### Calculated c-axis lattice thermal conductivity at 300 K, density and volume per atom of crystals of three elements

The table below gives the c-axis lattice thermal conductivity at 300 K, density and volume per atom of 12 crystals of three elements, as calculated with PET-OMAD-S in UPET.

```
crystal  structure  c-axis lattice thermal conductivity at 300 K (W/(m K))  density (g/cm³)  volume per atom (Å³)
MgCdO2       I-42d                                                   13.30            5.048                13.876
ZnBeSe2        R3m                                                   18.81            4.921                19.599
CaSb2O6      P-31m                                                    4.57            5.217                13.424
SrWO4       I4_1/a                                                    2.07            6.438                14.421
CdAs2O6      P-31m                                                    5.44            5.832                11.334
Zn2CdS3       P3m1                                                   10.14            4.479                20.969
Al2BP3       I-4m2                                                   38.59            2.535                17.215
Al4As3N      I-42m                                                   25.24            3.812                18.881
Sc3InN4       R-3m                                                    7.43            5.520                11.496
NaCoO2        R-3m                                                   11.05            5.086                 9.299
Ga4AsP3       P3m1                                                   29.03            4.472                20.734
Sc3AlN4       R-3m                                                   16.19            4.339                10.422
```

The highest c-axis lattice thermal conductivity at 300 K in the table belongs to Al2BP3 (38.59 W/(m K)). The lowest is that of SrWO4 (2.07 W/(m K)). A tendency is apparent: the density is mostly lower in those crystals where the c-axis lattice thermal conductivity at 300 K is higher. An exception is found in MgCdO2 and Zn2CdS3. The c-axis lattice thermal conductivity at 300 K of MgCdO2 is higher (13.30 W/(m K) against 10.14 W/(m K)), but its density, at 5.048 g/cm³, is higher than that of Zn2CdS3, at 4.479 g/cm³. The mean c-axis lattice thermal conductivity at 300 K is 26.67 W/(m K) for the 3 crystals that contain aluminium, as against 11.32 W/(m K) for the rest of the table.